## Computed formation energy, lattice parameter a and density of crystals of space group P4mm that contain carbon

Gathered in the table are 6 crystals of space group P4mm that contain carbon, together with their formation energy, lattice parameter a and density as calculated with CP2K using LDA. Only the mean atomic mass is independent of the calculations, being determined by the formula alone.

| crystal | formation energy (eV/atom) | mean atomic mass (u) | a (Å) | density (g/cm³) |
|---|---|---|---|---|
| Mg2Co3Ni3C2 | -0.0828 | 42.6 | 3.72 | 6.9 |
| Al2TlPC | 0.1208 | 60.3 | 3.77 | 5.3 |
| KTi2PC | -0.4420 | 35.6 | 3.99 | 2.8 |
| RbTi2PC | -0.4281 | 44.8 | 4.00 | 3.4 |
| CsTi2PC | -0.4353 | 54.3 | 4.01 | 3.9 |
| Zr3Ti3In2C2 | -0.5887 | 67.1 | 4.35 | 6.8 |

The lattice parameter a spans the range from 3.72 Å for Mg2Co3Ni3C2 to 4.35 Å for Zr3Ti3In2C2. In most of these crystals a larger lattice parameter a is matched by a lower formation energy, although this holds as a tendency rather than a rule. A counterexample is provided by Al2TlPC, whose lattice parameter a is larger than that of Mg2Co3Ni3C2 (3.77 Å against 3.72 Å) while its formation energy is higher (0.1208 eV/atom against -0.0828 eV/atom). In the sequence KTi2PC 3.99 Å, RbTi2PC 4.00 Å, CsTi2PC 4.01 Å, which differs only in one element taken from successive rows of a group, the lattice parameter a increases monotonically.